The values in the following table, the density of states near the Fermi level and work function of 8 films that contain nitrogen, were obtained from WC calculations in SIESTA. All structures had been relaxed with r2SCAN before the properties were calculated with a different method.

| crystal | crystal structure | film | DOS within 0.2 eV of the Fermi level (states/eV per atom) | work function (eV) |
|---|---|---|---|---|
| Ta3CN2(010) | Amm2 | 9.0 Å | 0.5 | 4.341 |
| Ti3N2(0001) | R-3c | 7.2 Å | 0.9 | 4.335 |
| Nb2Cr2CN(110) | P4mm | 8.6 Å | 0.6 | 4.002 |
| NbN(10-10) | NiAs type | 7.5 Å | 0.5 | 3.915 |
| V3GeN(110) | Cmcm | 11.5 Å | 0.8 | 3.418 |
| ZrTiNbN3(010) | Imm2 | 4.4 Å | 0.5 | 2.448 |
| HfTiN2(010) | Pmmn | 8.7 Å | 0.4 | 2.264 |
| Ca2N(11-20) | R-3m | 8.9 Å | 0.3 | 1.189 |

Crystals with a higher density of states near the Fermi level tend to have a larger work function as well. One exception is V3GeN(110), which has a higher density of states near the Fermi level than Ta3CN2(010) (0.8 states/eV per atom against 0.5 states/eV per atom) but a smaller work function (3.418 eV against 4.341 eV). At 0.9 states/eV per atom, the density of states near the Fermi level of Ti3N2(0001) is the highest in the table. At the other end stands Ca2N(11-20), whose density of states near the Fermi level of 0.3 states/eV per atom is the lowest.